We calculated the minimum direct gaps of 15 crystals of space group Pm with LDA in VASP, and the results are listed below. All calculations start from crystal structures relaxed with PBE. Keep in mind that the mean atomic mass column is taken from the formula, not from the calculations.

```
crystal	minimum direct gap (eV)	mean atomic mass (u)
KNaH2S2	2.56	21.37
Si5GeN8	3.97	23.22
ZrSi5N8	2.61	24.55
HfSi5N8	2.86	30.78
Si5PbN8	1.56	32.83
SiGeSn2O8	1.14	38.84
Si2GeSn3N8	1.22	42.64
HfSiGe3SnN8	1.44	46.80
AlGaIn2N4	0.80	47.80
SiGePb2O8	0.25	53.59
HfSn3O8	2.14	55.22
Ge2TeS	0.22	76.23
Ga4Te2SeS	1.08	80.64
MgCd5Te3S3	0.42	88.78
In4Te2SeS	1.00	103.19
```

Of all the crystals in the table, Si5GeN8 has the largest minimum direct gap at 3.97 eV, while Ge2TeS has the smallest minimum direct gap at 0.22 eV. On the whole, crystals with a higher mean atomic mass have a smaller minimum direct gap, though not every pair follows this. HfSn3O8 goes against this: its mean atomic mass is higher than that of SiGeSn2O8 (55.22 u against 38.84 u), yet its minimum direct gap is larger (2.14 eV against 1.14 eV). Ga4Te2SeS is a further exception. Its mean atomic mass is higher than that of SiGePb2O8 (80.64 u against 53.59 u), yet its minimum direct gap is larger than that of SiGePb2O8 (1.08 eV against 0.25 eV). The mean minimum direct gap is 0.68 eV among the 4 crystals that contain tellurium, compared with 1.87 eV among the rest.